This page collects calculated band gaps for 8 crystals of space group Cm. The calculations used LDA in PySCF. All calculations start from structures relaxed with r2SCAN+D3(BJ). Mean atomic masses were not calculated. They were taken from the formulas. LDA usually underestimates band gaps relative to measurements.

| crystal | band gap (eV) | mean atomic mass (u) |
|---|---|---|
| NbMoS4 | 0.000 | 53 |
| Bi5SbTe4S5 | 0.260 | 122 |
| Sb4Te2Se3S | 0.529 | 101 |
| Sn4Se5S3 | 0.653 | 80 |
| BiSbS3 | 0.680 | 85 |
| WMoS4 | 0.899 | 68 |
| Sn2SeS3 | 0.956 | 69 |
| WSeS | 0.963 | 98 |

The band gap ranges from 0.000 eV for NbMoS4 to 0.963 eV for WSeS. The band gap does not follow the mean atomic mass in any obvious way.